**Crystals of space group P4/mmm that contain nitrogen: effective electron mass and mean nearest-neighbour distance**

This table gives effective electron mass and mean nearest-neighbour distance for 7 crystals of space group P4/mmm that contain nitrogen. Calculations done in GPAW at the r2SCAN level.

<table>
<tr><th>crystal</th><th>electron mass (mₑ)</th><th>mean nearest-neighbour distance (Å)</th></tr>
<tr><td>KN3</td><td>0.703</td><td>1.616</td></tr>
<tr><td>RbN3</td><td>0.638</td><td>1.654</td></tr>
<tr><td>CsN3</td><td>0.707</td><td>1.704</td></tr>
<tr><td>YAl5N6</td><td>0.237</td><td>1.969</td></tr>
<tr><td>Al5InN6</td><td>0.413</td><td>1.992</td></tr>
<tr><td>ScAlN2</td><td>0.287</td><td>2.155</td></tr>
<tr><td>ScInN2</td><td>0.138</td><td>2.286</td></tr>
</table>

Largest value of mean nearest-neighbour distance is for ScInN2 (2.286 Å). Smallest is for KN3 (1.616 Å). Crystals with a larger effective electron mass mostly have a smaller mean nearest-neighbour distance. Not without exceptions. CsN3 and KN3 go against this. Effective electron mass: 0.707 mₑ for CsN3, 0.703 mₑ for KN3. Mean nearest-neighbour distance: 1.704 Å for CsN3, 1.616 Å for KN3. So CsN3 has the larger effective electron mass but the larger mean nearest-neighbour distance. KN3 1.616 Å, RbN3 1.654 Å, CsN3 1.704 Å. Going down the group, mean nearest-neighbour distance increases each time.